Each row gives the volume per atom, formation energy, maximum atomic spin moment and density of one of 9 crystals of space group Cm, as calculated with PBEsol in the unnamed plane-wave code.

```
crystal	volume per atom (Å³)	formation energy (eV/atom)	max. spin moment of an atom (μB)	density (g/cm³)
Mg5CuO6	11.04	-2.313	0.59	3.52
Ti2VWO8	12.05	-2.623	1.32	5.26
TiTaV2O8	11.98	-2.693	1.00	5.30
CdCoTeSe	25.53	-0.101	1.54	6.15
Zn4Cd3CuO8	13.11	-1.120	0.56	6.26
Gd2AlGaO6	12.85	-2.786	6.69	6.55
HfMn5As4	14.48	-0.302	2.98	8.63
TaCrN2	10.94	-0.606	1.56	9.90
Co3Rh2Ir	12.21	0.050	1.67	13.03
```

Where the maximum atomic spin moment is larger, the density is mostly higher too. Ti2VWO8 goes against this: its maximum atomic spin moment is larger than that of Zn4Cd3CuO8 (1.32 μB against 0.56 μB), yet its density is lower (5.26 g/cm³ against 6.26 g/cm³). The largest maximum atomic spin moment in the table belongs to Gd2AlGaO6 (6.69 μB), the smallest to Zn4Cd3CuO8 (0.56 μB).